### Table of Fermi velocity and density of states near the Fermi level for crystals with the Heusler structure

The following 10 crystals with the Heusler structure were calculated with MS2 in GPAW, and the table gives their Fermi velocity and density of states near the Fermi level. The input structures were relaxed with PBEsol prior to this work. The column of mean atomic mass is included for reference and is determined by composition alone.

```
crystal  mean Fermi velocity (×10⁵ m/s)  mean atomic mass (u)  DOS within 0.2 eV of the Fermi level (states/eV per atom)
ZnAg2Sn                          10.853                 99.96                                                        0.3
MgScAu2                           7.939                115.80                                                        0.5
Au2PtSn                           7.631                176.93                                                        0.5
BeGaPt2                           7.267                117.22                                                        0.5
AlGaNi2                           7.217                 53.52                                                        0.4
HfInAg2                           7.180                127.26                                                        0.3
MnGaPt2                           6.937                128.71                                                        0.5
GaPt2W                            4.672                160.93                                                        0.8
TiZnPd2                           4.131                 81.52                                                        0.7
TiPd2Ir                           2.828                113.23                                                        0.9
```

A higher Fermi velocity mostly goes with a lower density of states near the Fermi level in this set. MgScAu2 and HfInAg2 do not follow this tendency. MgScAu2 has the higher Fermi velocity (7.939 ×10⁵ m/s against 7.180 ×10⁵ m/s), but its density of states near the Fermi level (0.5 states/eV per atom) is higher than that of HfInAg2 (0.3 states/eV per atom). A further exception is Au2PtSn. Its Fermi velocity is higher than that of AlGaNi2 (7.631 ×10⁵ m/s against 7.217 ×10⁵ m/s), yet its density of states near the Fermi level is higher (0.5 states/eV per atom against 0.4 states/eV per atom).